Calculations with r2SCAN, performed in VASP 6.6.1, provide the surface energy and work function of 11 films with (001) faces, which are shown in the table.

| crystal | crystal structure | film | surface energy (J/m²) | work function (eV) |
|---|---|---|---|---|
| AlPd8(001) | I4/mmm | 5.8 Å | 1.8 | 4.912 |
| WP(001) | Pnma | 9.3 Å | 2.3 | 4.881 |
| AlAs(001) | rock salt | 13.1 Å | 0.5 | 4.829 |
| RuO2(001) | rutile | 6.2 Å | 2.0 | 4.570 |
| CuAg(001) | P4/nmm | 21.5 Å | 1.0 | 4.366 |
| HfSi(001) | Pnma | 5.2 Å | 2.5 | 4.165 |
| Al5Ni(001) | P2/m | 6.6 Å | 1.0 | 4.135 |
| Ta8Au(001) | I4/mmm | 6.8 Å | 2.9 | 4.061 |
| Al3Ru2(001) | I4/mmm | 21.4 Å | 1.4 | 3.269 |
| Y5AuTe4(001) | I4/m | 12.1 Å | 0.6 | 3.206 |
| ThPd(001) | Pnma | 5.8 Å | 1.4 | 2.917 |

Sorting the crystals by work function reveals no consistent pattern in their surface energy. Among the crystals in the table, AlPd8(001) has the largest work function, at 4.912 eV, and ThPd(001) the smallest, at 2.917 eV. Although WP(001) and AlAs(001) are almost equal in work function, at 4.881 eV and 4.829 eV, their surface energy differs markedly: 2.3 J/m² against 0.5 J/m².